**Crystals of three elements and their bulk modulus and formation energy**

This table holds the bulk modulus and formation energy of 13 crystals of three elements. The numbers come from r2SCAN calculations run in the unnamed plane-wave code.

| crystal | bulk modulus (GPa) | formation energy (eV/atom) |
|---|---|---|
| Al2CoRu (Heusler) | 208.30 | -0.6507 |
| IrRu3O8 (Immm) | 289.74 | -1.1365 |
| TaAgO3 (R-3c) | 194.44 | -2.2348 |
| Al2CdTe4 (P-42m) | 34.06 | -0.5684 |
| TaV3C4 (Pm-3m) | 319.64 | -0.5829 |
| Co2Ni4Pt3 (C2/m) | 229.05 | -0.1124 |
| TiNbB4 (P6/mmm) | 278.15 | -0.9543 |
| BaRuO3 (cubic perovskite) | 172.19 | -2.0179 |
| TiAgIr2 (P4/mmm) | 244.37 | -0.3129 |
| Ta8NiPt3 (P422) | 245.49 | -0.4165 |
| NbW4Mo (C2/m) | 287.52 | -0.0530 |
| ZnGaAu (half-Heusler) | 96.55 | -0.2117 |
| CaMnF6 (Fm-3m) | 64.67 | -3.2865 |

CaMnF6 has the lowest formation energy of all entries. NbW4Mo has the highest formation energy. Knowing the bulk modulus of a crystal in this table does not help you guess its formation energy.